Sulfur-doped crystals that contain chlorine: substitution energy and distance to the site's neighbours

The substitution energy and distance to the site's neighbours given here for 11 sulfur-doped crystals that contain chlorine are computed values. They come from MACE-MPA-0 calculations carried out with MACE 0.3.16.

| crystal | crystal structure | defect | substitution energy (eV) | mean distance to neighbours (Å) |
|---|---|---|---|---|
| AlH6ClO4 | C2/c | S-doped, cell of 48 atoms | 2.68 | 2.1809 |
| TiZnCl2O2 | – | S-doped, sheet, cell of 24 atoms | 1.88 | 2.2984 |
| Ge4P2BrCl | – | S-doped, sheet, cell of 32 atoms | 0.68 | 2.3199 |
| Cs2HfCl6 | Fm-3m | S-doped, cell of 36 atoms | 2.22 | 2.3448 |
| Mg2ZnCl6 | – | S-doped, sheet, cell of 27 atoms | 2.02 | 2.4022 |
| Mg2PCl | R3m | S-doped, cell of 28 atoms | -0.52 | 2.4718 |
| Na2HCl | C2/m | S-doped, +0.5% biaxial strain in the (10-10) plane, cell of 36 atoms | 1.41 | 2.6567 |
| BaSrCl2F2 | Imma | S-doped, cell of 24 atoms | 2.64 | 3.2234 |
| LaCl3 | P6_3/m | S-doped, cell of 24 atoms | 2.14 | 3.2917 |
| Th2BrN2Cl | P2_1/m | S-doped, cell of 24 atoms | 0.74 | 3.5347 |
| Ac2BrClO2 | P4mm | S-doped, cell of 24 atoms | 1.97 | 3.6724 |

Distance to the site's neighbours and substitution energy show no clear relation in this table. Averaged over the 3 crystals that contain bromine, the distance to the site's neighbours is 3.1757 Å. Averaged over the rest, it is 2.6087 Å. The defect energies refer to neutral defects. Atoms are taken from or given to the pure elements.